Films that contain hafnium: work function, surface energy and density of states near the Fermi level

The table lists the work function, surface energy and density of states near the Fermi level of 20 films that contain hafnium, calculated with PBE in GPAW.

```
crystal,crystal structure,film,work function (eV),surface energy (J/m²),DOS within 0.2 eV of the Fermi level (states/eV per atom)
HfWTe8(100),P422,13.2 Å,4.7,0.15,0.57
SrSc2HfGe2(100),I4mm,8.5 Å,2.6,0.83,1.11
Hf2TiCN2(001),I4/mmm,20.6 Å,2.4,0.99,0.28
HfTi2N3(110),I4/mmm,4.4 Å,2.4,1.35,0.51
HfSi(10-10),NiAs type,9.7 Å,4.5,1.35,0.32
HfPd3(0001),P6_3/mmc,7.0 Å,4.9,1.60,0.37
ZrHf(10-10),R-3m,3.7 Å,3.7,1.62,1.69
ScHf3(10-10),P6_3/mmc,11.1 Å,3.6,1.65,1.17
ZrHfC2(110),P4/mmm,7.0 Å,3.8,1.70,0.20
Hf2CN(110),P4/mmm,4.6 Å,2.6,1.72,0.34
ZrHfSi4(010),Amm2,7.4 Å,4.5,1.90,0.69
HfMoN2(11-20),P-6m2,7.4 Å,4.0,2.10,0.57
ZrHfN(010),Cmmm,15.4 Å,3.3,2.12,0.65
ZrHfSi2(010),Pmc2_1,15.9 Å,3.9,2.27,0.57
HfIr3(111),Cu3Au type,4.6 Å,4.5,2.33,0.82
Hf6C5(110),C2/m,14.1 Å,2.9,2.71,0.37
Hf2Au(001),I4/mmm,17.6 Å,4.0,2.74,1.12
Zr4Hf2C3N3(100),C2/m,9.8 Å,3.2,3.12,0.43
Hf2TaNbC4(010),C2/m,4.8 Å,3.8,3.51,0.56
ZrHf2C3(10-10),P-3m1,8.6 Å,3.9,3.88,0.64
```

At 3.88 J/m², ZrHf2C3(10-10) showed the highest surface energy of the table. HfWTe8(100) showed the lowest surface energy, at 0.15 J/m². The surface energy showed no clear dependence on density of states near the Fermi level across the table. Averaged over the 7 crystals that contain carbon, the surface energy was 2.52 J/m². For the remaining crystals the mean was 1.69 J/m².